The values in the following table, the band gaps of 7 crystals of space group P-3m1, were obtained from G0W0@PBE calculations in ABINIT. Before these calculations, the structures were relaxed with PBEsol, which is not the method used for the values themselves. The mean atomic mass in the table is not a result of the calculations but follows directly from the formula.

```
crystal   band gap (eV)  mean atomic mass (u)
Y2O3                5.9                    45
CaMg2N2             3.2                    23
Al2GaN3             4.0                    28
Cs2NaI3             5.6                   112
Cs2PtC2             1.7                    97
CaMg2Sb2            1.4                    66
BaCa2S3             3.4                    52
```

The band gap does not follow the mean atomic mass in any clear way here. The 3 crystals that contain calcium have a mean band gap of 2.7 eV, against 4.3 eV for the others.